# Table of mean nearest-neighbour distance, shear modulus, elastic constant C33 and density for crystals of space group P3m1

All values in the table come from LDA calculations in CP2K 2026.2, and they cover the mean nearest-neighbour distance, shear modulus, elastic constant C33 and density of 11 crystals of space group P3m1. Keep in mind that LDA slightly underestimates volumes, so the densities here are likely slightly high.

```
crystal,mean nearest-neighbour distance (Å),shear modulus (GPa),C33 (GPa),density (g/cm³)
GaBP2,2.06,86.0,325,3.87
CdZnS2,2.35,24.8,137,4.69
Al3As2P,2.39,44.9,157,3.37
Ga4Se3S,2.40,19.5,36,4.94
AlGaSbP,2.42,36.3,153,4.37
CuAsPCl,2.44,19.1,59,4.81
CdHgTeS,2.59,14.4,87,6.77
Sn4Se3S5,2.61,24.0,35,5.30
Hg4TeSe3,2.65,13.9,86,8.19
Al2InSb3,2.66,28.6,103,4.91
NaInI4,3.05,4.5,33,5.35
```

Crystals with a higher shear modulus mostly have a higher elastic constant C33 as well, though not in every case. Compare Sn4Se3S5 with CdHgTeS. The shear modulus of Sn4Se3S5 is higher (24.0 GPa against 14.4 GPa), and still its elastic constant C33 of 35 GPa is lower than that of CdHgTeS, which is 87 GPa. Looking at elastic constant C33, GaBP2 comes out highest at 325 GPa and NaInI4 lowest at 33 GPa. On average, the elastic constant C33 is 174 GPa for the 4 crystals that contain phosphorus and 74 GPa for the others.